Volume per atom, band gap and density across crystals that contain tellurium

We calculate the volume per atom, band gap and density of 11 crystals that contain tellurium with PBE, running CP2K 2026.2, and collect the results in this table. Unlike the other columns, the mean atomic mass follows from the formula rather than from the calculations.

| crystal | structure | volume per atom (Å³) | band gap (eV) | mean atomic mass (u) | density (g/cm³) |
|---|---|---|---|---|---|
| La3Te2S | I4/mmm | 31.7 | 0.0 | 117.33 | 6.15 |
| AuTe2I | Pmma | 32.9 | 0.0 | 144.77 | 7.30 |
| PdPtTe2Se2 | Pm | 23.5 | 0.0 | 119.11 | 8.41 |
| Ga2GeTe4 | I-4m2 | 28.6 | 0.0 | 103.21 | 6.00 |
| YNbTe2 | P-3m1 | 25.4 | 0.0 | 109.25 | 7.14 |
| Ge2Sn2TeSe3 | Cm | 28.1 | 0.4 | 93.40 | 5.51 |
| Y2TeO2 | I4/mmm | 19.5 | 1.1 | 67.48 | 5.76 |
| ZrTeO | P2_13 | 19.0 | 1.2 | 78.27 | 6.85 |
| Mg2TeS | P-4m2 | 28.4 | 1.7 | 52.07 | 3.05 |
| Sr2TeSe | P4/mmm | 34.9 | 2.2 | 95.45 | 4.55 |
| Li2Te | antifluorite | 23.1 | 2.5 | 47.16 | 3.39 |

A larger band gap generally goes with a lower mean atomic mass in this table. Sr2TeSe breaks the pattern relative to Y2TeO2. Its band gap is larger (2.2 eV against 1.1 eV), while its mean atomic mass is higher (95.45 u against 67.48 u).